## Calculated bulk modulus and minimum optical phonon frequency of crystals that contain iridium

For 7 crystals that contain iridium, the bulk modulus and minimum optical phonon frequency were obtained from GFN1-xTB calculations in tblite and are collected in the following table. The mean atomic mass was obtained from the formula and not from the calculations.

| crystal | structure | bulk modulus (GPa) | min. optical phonon at Γ (cm⁻¹) | mean atomic mass (u) |
|---|---|---|---|---|
| IrRu3O8 | Cmmm | 172 | 140 | 51.95 |
| Co3IrSi4 | R3 | 172 | 125 | 60.17 |
| Ir7W | Fm-3m | 221 | 62 | 191.17 |
| IrRu3O8 | C2/m | 172 | 138 | 51.95 |
| IrRu3O8 | P2/m | 171 | 105 | 51.95 |
| Ir7Sb | Fm-3m | 217 | 73 | 183.41 |
| TiIr7 | Fm-3m | 192 | 84 | 174.18 |

The highest minimum optical phonon frequency in the table is found for IrRu3O8 (Cmmm) (140 cm⁻¹), and the lowest for Ir7W (62 cm⁻¹). A higher mean atomic mass is generally accompanied by a lower minimum optical phonon frequency, although the trend is not strict. A deviation is observed for Co3IrSi4 compared with IrRu3O8 (P2/m). Its mean atomic mass is higher (60.17 u against 51.95 u), but its minimum optical phonon frequency (125 cm⁻¹) is higher than that of IrRu3O8 (P2/m) (105 cm⁻¹). The mean minimum optical phonon frequency amounts to 128 cm⁻¹ for the 3 crystals that contain oxygen and to 86 cm⁻¹ for the others.